# Calculated band gaps for crystals that contain strontium

The table lists the band gaps of 14 crystals that contain strontium, calculated with HSE06@PBE in GPAW. The geometries entering these calculations had been relaxed with PBEsol. The mean atomic mass is not a calculated result but follows directly from the chemical formula.

| crystal | structure | band gap (eV) | mean atomic mass (u) |
|---|---|---|---|
| SrZnPF | P4/nmm | 1.66 | 50.7 |
| Sr2TaAlS6 | C2/m | 1.71 | 57.6 |
| SrCaSnPbO6 | I-4 | 2.12 | 55.0 |
| NaSr2BrO6 | Fm-3m | 2.87 | 37.4 |
| Sr3CaSe4 | Pm-3m | 3.08 | 77.4 |
| SrCaSn2O6 | P4/mmm | 3.34 | 46.1 |
| SrZnSO | Cmcm | 3.70 | 50.3 |
| SrCaZrSnO6 | P4/mmm | 3.76 | 43.4 |
| SrMgZrHfO6 | Pmm2 | 4.44 | 47.8 |
| BaSr4Ta2Nb2O15 | P3m1 | 4.99 | 53.1 |
| Sr3LaTa3O12 | R3m | 5.02 | 59.8 |
| SrCa3O4 | Pm-3m | 5.30 | 34.0 |
| Sr3ZrHf2O9 | Cmmm | 5.44 | 57.0 |
| Sr2TaGaO6 | I4/m | 6.02 | 52.2 |

In this table, the band gap and the mean atomic mass vary largely independently of each other. The mean band gap is 4.27 eV among the 11 crystals that contain oxygen and 2.15 eV among the rest.